Crystals that contain yttrium: formation energy and band gap

Using GPAW at the r2SCAN level, we obtained the formation energy and band gap of 7 crystals that contain yttrium, as listed below. Unlike the other columns, the mean atomic mass is obtained from the formula rather than from the calculations.

```
crystal   structure  formation energy (eV/atom)  band gap (eV)  mean atomic mass (u)
YSc5N6         Cmmm                       −2.11          0.365                    33
YInPt         P-62m                       −1.15          0.000                   133
Y4HfN5         I4/m                       −1.99          0.000                    60
Y3Al2BN6       P3m1                       −1.08          2.035                    35
Y6ScInN8       C2/m                       −1.73          0.927                    50
YAlN2         P-6m2                       −1.23          0.881                    36
YInAu2      Heusler                       −0.80          0.000                   149
```

Across the table, band gap and mean atomic mass broadly move in opposite directions. One departure from this trend involves Y6ScInN8 and YSc5N6: although the band gap of Y6ScInN8 is larger (0.927 eV versus 0.365 eV), its mean atomic mass, 50 u, is higher than that of YSc5N6, 33 u.